The calculations used r2SCAN as implemented in VASP 6.6.1. They were carried out for 13 crystals that contain arsenic. The table gives the resulting formation energy, band gap and volume per atom. The mean atomic mass was taken from the formula. The calculations do not affect it.

| crystal | formation energy (eV/atom) | mean atomic mass (u) | band gap (eV) | volume per atom (Å³) |
|---|---|---|---|---|
| In4SbAsP2 (C2) | -0.3134 | 89.7 | 0.2 | 28.614 |
| Na3AsSe4 (I-43m) | -0.8515 | 57.5 | 0.9 | 24.907 |
| CuAg2AsS4 (Ama2) | -0.0984 | 60.3 | 0.0 | 20.705 |
| In4As3P (R3m) | -0.3823 | 89.4 | 0.3 | 27.793 |
| CuGeAsSe (R3m) | -0.1992 | 72.5 | 0.0 | 21.756 |
| In6As4PN (Pm) | -0.2621 | 86.1 | 0.0 | 25.472 |
| AlGaIn4As3P3 (Cm) | -0.4169 | 72.8 | 0.8 | 25.146 |
| W3As4 (I4/mmm) | 0.2213 | 121.6 | 0.0 | 16.196 |
| In2SbAs (P4mm) | -0.0487 | 106.6 | 0.0 | 26.593 |
| Sr3BiAs (Pm-3m) | -1.0776 | 109.4 | 0.2 | 40.154 |
| CuAg2HgAs2S6 (P1) | -0.1713 | 68.5 | 0.0 | 21.160 |
| AlIn4As4N (Cm) | -0.3044 | 80.0 | 0.0 | 23.782 |
| Ga2In2As3N (R3m) | -0.2244 | 76.0 | 0.0 | 22.220 |

The volume per atom and the formation energy tend to move in opposite directions. This holds for most entries. In2SbAs does not fit this pattern when set beside AlIn4As4N. Its volume per atom is larger, 26.593 Å³ against 23.782 Å³. Its formation energy is higher, -0.0487 eV/atom against -0.3044 eV/atom. The largest volume per atom in the table belongs to Sr3BiAs, with 40.154 Å³. The smallest belongs to W3As4, with 16.196 Å³.